### Results for crystals of three elements: mean nearest-neighbour distance, formation energy and density

For 9 crystals of three elements, the mean nearest-neighbour distance, formation energy and density were calculated with MACE-MPA-0 in MACE and are given below.

| crystal | structure | mean nearest-neighbour distance (Å) | formation energy (eV/atom) | density (g/cm³) |
|---|---|---|---|---|
| Ce2TiO6 | P-3m1 | 2.1880 | -3.33 | 6.4 |
| SrTiO3 | R-3 | 2.0053 | -3.20 | 4.5 |
| MgSnO2 | P-4m2 | 2.0973 | -1.80 | 4.7 |
| Pb4TeS3 | C2/m | 3.0352 | -0.49 | 7.5 |
| SnPS3 | P2_1/c | 2.1870 | -0.36 | 3.3 |
| GaIr3Ge2 | P6/mmm | 2.5724 | -0.20 | 12.8 |
| AuSn2Pb2 | Ccc2 | 2.9368 | -0.05 | 10.0 |
| Co2PtRh | P2/m | 2.4722 | 0.15 | 12.6 |
| Nb3Ge4Sn | Pmm2 | 2.6453 | 0.17 | 6.9 |

- A higher density mostly goes with a larger mean nearest-neighbour distance.
- GaIr3Ge2 has a higher density than Pb4TeS3, 12.8 g/cm³ against 7.5 g/cm³, but a smaller mean nearest-neighbour distance, 2.5724 Å against 3.0352 Å. This runs against the trend.
- Co2PtRh and Nb3Ge4Sn also depart from the trend. The density of Co2PtRh is higher, 12.6 g/cm³ compared with 6.9 g/cm³, but its mean nearest-neighbour distance of 2.4722 Å is smaller than the 2.6453 Å of Nb3Ge4Sn.